Calculated electron affinity, ionisation energy and minimum direct gap of films that contain indium

The electron affinity, ionisation energy and minimum direct gap of 12 films that contain indium are listed in the table below. All values were calculated at the LDA level with VASP 6.6.1. Prior to these calculations, all structures were relaxed at the r2SCAN level.

```
crystal,crystal structure,film,electron affinity (eV),ionisation energy (eV),minimum direct gap (eV)
GaIn2Sb3(010),Imm2,13.5 Å,4.41,4.6,0.2
Sc4InN5(010),Immm,9.0 Å,3.57,4.2,0.7
In3AsPN(11-20),P3m1,7.9 Å,4.72,5.3,0.6
Al2GaIn2P5(11-20),R3m,4.0 Å,3.94,5.9,2.1
Al2GaIn2As5(11-20),R3m,8.3 Å,4.21,5.3,1.2
Al2In3As5(11-20),R3m,8.4 Å,4.20,5.3,1.1
ScIn2N3(100),Cmc2_1,10.7 Å,4.62,5.8,1.3
GaInBiAs(11-20),R3m,13.2 Å,4.38,4.6,0.2
InAgS2(010),Pna2_1,8.2 Å,4.88,6.1,1.2
Ga2In3As5(100),Imm2,8.4 Å,4.25,5.2,0.9
ScInO3(0001),R-3,19.1 Å,3.62,6.5,2.9
In2CuAsSe2(100),I-4m2,8.4 Å,4.73,5.0,0.3
```

Averaged over the 3 crystals that contain scandium, the minimum direct gap is 1.6 eV. For the rest of the table, the average is 0.9 eV. In most cases, the ionisation energy is higher where the minimum direct gap is larger. Contrary to this tendency, Sc4InN5(010) has a larger minimum direct gap than In2CuAsSe2(100) (0.7 eV against 0.3 eV), while its ionisation energy is lower (4.2 eV against 5.0 eV).